Tabulated are calculated band gap and surface energy (PBE, ABINIT 10.8.3) for 6 films that contain antimony.

| crystal | crystal structure | film | band gap (eV) | surface energy (J/m²) |
|---|---|---|---|---|
| BaSb2(010) | C2/m | 12.9 Å | 0.00 | 0.32 |
| K5AuSb2(10-10) | R-3m | 6.9 Å | 0.00 | 0.34 |
| In3SbP2(010) | Imm2 | 13.1 Å | 0.39 | 0.57 |
| Ga3SbP2(010) | Imm2 | 18.2 Å | 0.51 | 0.73 |
| Ga2SbP(11-20) | P3m1 | 4.1 Å | 1.55 | 0.32 |
| Al5Sb2P3(11-20) | R3m | 4.1 Å | 1.90 | 0.49 |

Here the band gap does not follow the surface energy in any evident way.